The table lists change in volume per atom, substitution energy and distance to the site's neighbours for 11 phosphorus-doped crystals. All values were calculated with PBEsol in VASP.

```
crystal   crystal structure                     defect  change in volume (%)  substitution energy (eV)  mean distance to neighbours (Å)
NiS2                   Pa-3  P-doped, cell of 24 atoms                 -0.34                    -0.214                            2.248
TiW3C2N2               P3m1  P-doped, cell of 32 atoms                  2.69                     2.041                            2.288
MgZnCdO3               P3m1  P-doped, cell of 24 atoms                  5.26                     4.733                            2.392
Cd2HgS3                P3m1  P-doped, cell of 36 atoms                 -0.07                     1.979                            2.469
Zr3TiN4              P4/mmm  P-doped, cell of 32 atoms                  3.49                     3.788                            2.395
SiC                  P6_3mc  P-doped, cell of 48 atoms                 -0.45                     2.520                            1.832
HfZn2O4              spinel  P-doped, cell of 28 atoms                  3.27                     5.522                            2.458
HfTiCN                  R3m  P-doped, cell of 28 atoms                  3.47                     1.242                            2.392
WN                  WC type  P-doped, cell of 36 atoms                  2.57                     1.240                            2.327
SiGe                   R-3m  P-doped, cell of 32 atoms                 -0.85                     0.342                            2.405
In3Sb2As              P-3m1  P-doped, cell of 24 atoms                 -0.79                     0.124                            2.766
```

A tendency is seen: as the change in volume per atom rises, the substitution energy mostly rises with it. Compare P-doped HfTiCN (change in volume per atom 3.47 %, substitution energy 1.242 eV) with P-doped SiC (change in volume per atom -0.45 %, substitution energy 2.520 eV). P-doped HfTiCN has the larger change in volume per atom, yet the lower substitution energy. Another exception is given by P-doped NiS2 and P-doped SiGe. The change in volume per atom of P-doped NiS2 is larger, at -0.34 % against -0.85 %, but its substitution energy of -0.214 eV is lower than that of P-doped SiGe, which is 0.342 eV. The highest substitution energy is found for P-doped HfZn2O4 (5.522 eV), the lowest for P-doped NiS2 (-0.214 eV). The defects carry no charge. Atoms are exchanged with the pure elements in the energies given.